The table below holds calculated values of band gap, ionisation energy and electron affinity for 12 films with (11-20) faces. All of them come from r2SCAN runs in the unnamed code. Before these calculations, PBE relaxes the crystal structures.

| crystal | crystal structure | film | band gap (eV) | ionisation energy (eV) | electron affinity (eV) |
|---|---|---|---|---|---|
| GaAlSb2(11-20) | R3m | 6.6 Å | 0.274 | 4.97 | 4.699 |
| HgSnCO(11-20) | R3m | 7.2 Å | 0.848 | 5.50 | 4.652 |
| AlGa2In2As5(11-20) | R3m | 6.3 Å | 0.682 | 5.30 | 4.615 |
| Al2AsP(11-20) | R3m | 9.9 Å | 1.206 | 5.76 | 4.556 |
| CdHgS2(11-20) | P3m1 | 6.3 Å | 1.949 | 6.19 | 4.240 |
| ZnCdTeSe(11-20) | R3m | 15.3 Å | 1.564 | 5.70 | 4.140 |
| Ga2InSbAs2(11-20) | P3m1 | 10.7 Å | 0.959 | 5.01 | 4.051 |
| Ga5AsP4(11-20) | R3m | 3.9 Å | 2.119 | 5.77 | 3.648 |
| ZnCdSe2(11-20) | R3m | 4.2 Å | 2.491 | 6.09 | 3.599 |
| GaIn4P5(11-20) | R3m | 4.2 Å | 2.133 | 5.69 | 3.556 |
| RbLuSO(11-20) | R3m | 5.5 Å | 2.426 | 4.39 | 1.965 |
| RbScO2(11-20) | P6_3/mmc | 6.6 Å | 2.896 | 3.50 | 0.599 |

GaAlSb2(11-20) shows the smallest band gap, 0.274 eV, and RbScO2(11-20) the largest, 2.896 eV. Crystals with a larger electron affinity mostly have a smaller band gap. CdHgS2(11-20) breaks the pattern relative to Ga2InSbAs2(11-20). Its electron affinity is larger (4.240 eV against 4.051 eV), and still its band gap is larger (1.949 eV against 0.959 eV).